The following table gives calculated mean nearest-neighbour distance, density of states near the Fermi level and net spin moment per atom for 12 films that contain nickel. The calculations used LDA and were carried out with VASP 6.6.1.

```
crystal	crystal structure	film	mean nearest-neighbour distance (Å)	DOS within 0.2 eV of the Fermi level (states/eV per atom)	net moment per atom (μB)
MnNi2Sb(110)	Heusler	6.2 Å	2.489	0.733	0.975
MnNiP(010)	Pnma	6.9 Å	2.203	0.853	0.710
NiPt(10-10)	R-3m	5.4 Å	2.473	1.850	0.516
NiPd(0001)	–	8 Å, Pd at the surface	2.410	1.403	0.416
MnZn2Ni(110)	P4/mmm	3.7 Å	2.422	0.720	0.787
FeNi3(111)	Cu3Au type	6.0 Å	2.411	1.055	1.158
In2CoNi(110)	P4/mmm	4.3 Å	2.595	1.220	0.195
MnAl2Ni(110)	P4/mmm	5.9 Å	2.423	0.711	0.553
Li3AlCoNiO6(010)	–	8 Å, Ni at the surface	1.884	0.325	0.083
Fe3NiB2(110)	Fmm2	7.0 Å	2.012	0.869	0.918
Fe2CoNi(110)	P4/mmm	6.8 Å	2.388	1.519	1.617
Fe2Ni3(100)	C2/m	3.5 Å	2.365	1.337	1.488
```

The mean nearest-neighbour distance does not follow the density of states near the Fermi level in any evident way within this set. Of the crystals listed, In2CoNi(110) has the largest mean nearest-neighbour distance (2.595 Å) and Li3AlCoNiO6(010) the smallest (1.884 Å).